What follows is a table of 10 crystals that contain zinc with their minimum optical phonon frequency, bulk modulus and elastic constant C13. None of the values is measured. All were calculated at the PET-OMat-S+D3(BJ) level using UPET.

```
crystal,structure,min. optical phonon at Γ (cm⁻¹),bulk modulus (GPa),C13 (GPa)
Cs2SrZnBr6,I4/m,22,23.5,20.8
ZnSnS3,P3m1,30,23.7,5.7
Zn2PBr,R3m,46,35.6,10.4
ZnCdNCl,P3m1,31,47.2,20.4
MgZn2Te2Se,I-4m2,44,47.5,39.5
Zn5Te3Se2,I-4m2,41,52.9,43.2
MgZn3Hg2Se6,P31m,30,53.7,36.6
Zn3TeSe2,I-4m2,50,57.1,47.1
MgZn4Se4S,R3m,33,61.5,37.4
MgZn2Cd3S6,P3m1,27,62.6,43.7
```

The bulk modulus spans from 23.5 GPa for Cs2SrZnBr6 up to 62.6 GPa for MgZn2Cd3S6. If we compare the elastic constant C13 with the bulk modulus, we find that the two rise together for the most part. One exception is Cs2SrZnBr6 compared with Zn2PBr. Although the elastic constant C13 of Cs2SrZnBr6 is higher, at 20.8 GPa against 10.4 GPa, its bulk modulus of 23.5 GPa is lower than the 35.6 GPa of Zn2PBr. A second exception concerns MgZn2Te2Se and MgZn3Hg2Se6. MgZn2Te2Se has the higher elastic constant C13, 39.5 GPa against 36.6 GPa, yet its bulk modulus is lower than that of MgZn3Hg2Se6, 47.5 GPa against 53.7 GPa. The 4 crystals that contain magnesium have a mean bulk modulus of 56.3 GPa, the others one of 40.0 GPa. Compare Cs2SrZnBr6 with ZnCdNCl. The elastic constant C13 is almost equal (20.8 GPa against 20.4 GPa), while the bulk modulus is 23.5 GPa for the one and 47.2 GPa for the other.